## Crystals of space group R3m: computed formation energy and maximum zone-centre phonon frequency without LO shift

Below are the formation energy and maximum zone-centre phonon frequency without LO shift of 13 crystals of space group R3m. These were computed, not measured. We used MACE-MPA-0 as run in MACE 0.3.16.

<table>
<tr><th>crystal</th><th>formation energy (eV/atom)</th><th>max. phonon at Γ, no LO shift (cm⁻¹)</th></tr>
<tr><td>ZnPbTeS</td><td>-0.3705</td><td>209.7</td></tr>
<tr><td>Fe3GeSn</td><td>-0.0117</td><td>225.5</td></tr>
<tr><td>Hg3PbS4</td><td>-0.1771</td><td>247.2</td></tr>
<tr><td>Mg3GaAu3Sb</td><td>-0.2973</td><td>280.4</td></tr>
<tr><td>TaNb2Co8Mo</td><td>-0.1325</td><td>319.1</td></tr>
<tr><td>TiNbAl2Co8</td><td>-0.2223</td><td>354.7</td></tr>
<tr><td>Si5Sn3</td><td>0.1411</td><td>408.0</td></tr>
<tr><td>SrNb3O6</td><td>-2.2600</td><td>450.3</td></tr>
<tr><td>GaCuO2</td><td>-1.1867</td><td>529.4</td></tr>
<tr><td>ZnSnN2</td><td>0.0837</td><td>604.8</td></tr>
<tr><td>Ti3NbCN3</td><td>-1.4221</td><td>619.0</td></tr>
<tr><td>LuGaO3</td><td>-2.5263</td><td>677.6</td></tr>
<tr><td>Si4SnC5</td><td>0.0221</td><td>821.6</td></tr>
</table>

Formation energy and maximum zone-centre phonon frequency without LO shift showed no clear relation in this table. Of all the crystals, Si5Sn3 reached the highest formation energy: 0.1411 eV/atom. LuGaO3 had the lowest formation energy: -2.5263 eV/atom.

Not all of these crystals are known to be makeable. Some exist only as calculations.